**Computed values of effective hole mass, band gap and formation energy for crystals that contain tin**

Calculations with PBEsol in VASP yield the effective hole mass, band gap and formation energy of 12 crystals that contain tin, which the table collects.

```
crystal        structure  hole mass (mₑ)  band gap (eV)  formation energy (eV/atom)
HfSiSn2O8            I-4           2.916          2.324                       -2.41
ZrSnO4                Pc           2.329          2.956                       -2.63
Al2SnO4             Ama2           1.661          3.508                       -2.54
ZrSi2Ge4SnO16         Cm           1.455          2.059                       -2.17
Si3GeSn4O16         Immm           1.333          1.753                       -2.06
TiSn2Pb3O9            Pm           0.813          1.720                       -1.79
Zr2TiSn3O9          Amm2           0.508          1.920                       -2.47
Ca2SiSnP4            I-4           0.425          1.169                       -0.58
Cs4SnPb3Br12       Im-3m           0.106          1.066                       -1.39
Rb2SnPbIBr5         Pmmm           0.073          0.604                       -1.27
Cs2SnPbI4Br2        Pmmm           0.057          0.492                       -1.21
Cs2Sn2Br3Cl3       P-4m2           0.039          0.352                       -1.42
```

A larger band gap is, for the most part, accompanied by a larger effective hole mass. Al2SnO4 and HfSiSn2O8 depart from this pattern. The band gap is larger for Al2SnO4 (3.508 eV) than for HfSiSn2O8 (2.324 eV), yet the effective hole mass of Al2SnO4, at 1.661 mₑ, is smaller than the 2.916 mₑ found for HfSiSn2O8.

The mean band gap is 2.320 eV for the 7 crystals that contain oxygen and 0.737 eV for the others. The largest band gap in the table belongs to Al2SnO4, the smallest band gap to Cs2Sn2Br3Cl3.

The band gaps obtained with PBEsol are typically smaller than those found by measurement.